The table lists the band gaps of 6 crystals that contain gallium, which I calculated with PBE0 in the unnamed code. Before these calculations, the structures were relaxed with LDA. The mean atomic mass is taken from the formula and is not an output of the calculations.

| crystal | structure | band gap (eV) | mean atomic mass (u) |
|---|---|---|---|
| Ga2In3As2P3 | Imm2 | 2.014 | 73 |
| Y2ScGaN4 | R-3m | 2.208 | 44 |
| AlGa3P4 | P-43m | 2.885 | 45 |
| InGaZnO4 | R3m | 3.846 | 45 |
| GaAlN2 | P3m1 | 5.124 | 31 |
| AlGaO3 | R3c | 6.804 | 29 |

Crystals with a higher mean atomic mass mostly have a smaller band gap. Compared with Y2ScGaN4, InGaZnO4 has a higher mean atomic mass (45 u against 44 u) and still a band gap that is larger (3.846 eV against 2.208 eV). Of all entries, AlGaO3 shows the largest band gap, at 6.804 eV, while the smallest band gap belongs to Ga2In3As2P3, at 2.014 eV.